The following values are calculated, not measured: ionisation energy, band gap and electron affinity for 14 films that contain aluminium, obtained with HSE06+D3(BJ) in VASP. Structural relaxation was carried out separately, with PBEsol, prior to these calculations.

```json
[
  {"crystal": "Al2In3SbAs4(010)", "crystal structure": "Cm", "film": "6.4 Å", "ionisation energy (eV)": 5.433, "band gap (eV)": 0.871, "electron affinity (eV)": 4.561},
  {"crystal": "AlB2Sb2As(11-20)", "crystal structure": "P3m1", "film": "7.6 Å", "ionisation energy (eV)": 5.303, "band gap (eV)": 1.067, "electron affinity (eV)": 4.237},
  {"crystal": "Al4C3(11-20)", "crystal structure": "R-3m", "film": "5.0 Å", "ionisation energy (eV)": 5.062, "band gap (eV)": 0.893, "electron affinity (eV)": 4.169},
  {"crystal": "Al5As4P(100)", "crystal structure": "Imm2", "film": "8.0 Å", "ionisation energy (eV)": 5.932, "band gap (eV)": 1.883, "electron affinity (eV)": 4.049},
  {"crystal": "AlSb(110)", "crystal structure": "zinc blende", "film": "8.7 Å", "ionisation energy (eV)": 5.301, "band gap (eV)": 1.324, "electron affinity (eV)": 3.977},
  {"crystal": "AlGaPN(11-20)", "crystal structure": "P3m1", "film": "5.2 Å", "ionisation energy (eV)": 5.938, "band gap (eV)": 1.974, "electron affinity (eV)": 3.964},
  {"crystal": "Al4GaSb5(100)", "crystal structure": "Imm2", "film": "8.7 Å", "ionisation energy (eV)": 5.222, "band gap (eV)": 1.271, "electron affinity (eV)": 3.951},
  {"crystal": "AlGa2InSb4(11-20)", "crystal structure": "P3m1", "film": "4.4 Å", "ionisation energy (eV)": 5.549, "band gap (eV)": 1.983, "electron affinity (eV)": 3.566},
  {"crystal": "AlTlAsP(11-20)", "crystal structure": "P3m1", "film": "4.1 Å", "ionisation energy (eV)": 5.923, "band gap (eV)": 2.362, "electron affinity (eV)": 3.562},
  {"crystal": "Ga3AlAs4(11-20)", "crystal structure": "P3m1", "film": "4.0 Å", "ionisation energy (eV)": 5.999, "band gap (eV)": 2.538, "electron affinity (eV)": 3.461},
  {"crystal": "Al2PN(11-20)", "crystal structure": "P3m1", "film": "6.9 Å", "ionisation energy (eV)": 5.770, "band gap (eV)": 2.403, "electron affinity (eV)": 3.367},
  {"crystal": "AlH3(010)", "crystal structure": "Pnnm", "film": "11.0 Å", "ionisation energy (eV)": 6.965, "band gap (eV)": 3.985, "electron affinity (eV)": 2.980},
  {"crystal": "AlN(10-10)", "crystal structure": "wurtzite", "film": "8.1 Å", "ionisation energy (eV)": 6.471, "band gap (eV)": 3.743, "electron affinity (eV)": 2.727},
  {"crystal": "Na3AlP2(001)", "crystal structure": "Ibam", "film": "9.0 Å", "ionisation energy (eV)": 4.393, "band gap (eV)": 1.717, "electron affinity (eV)": 2.676}
]
```

As a rule, though not without exceptions, a larger band gap goes together with a higher ionisation energy in this table. An exception is Na3AlP2(001): its band gap (1.717 eV) is larger than that of Al2In3SbAs4(010) (0.871 eV), yet its ionisation energy (4.393 eV) is lower than that of Al2In3SbAs4(010) (5.433 eV).

Al2PN(11-20) and AlGaPN(11-20) do not follow the tendency either. For Al2PN(11-20) the band gap is larger (2.403 eV, as opposed to 1.974 eV for AlGaPN(11-20)), whereas its ionisation energy is lower, 5.770 eV compared with 5.938 eV. For the 5 crystals that contain antimony, the band gap averages 1.303 eV. The remaining crystals average 2.389 eV.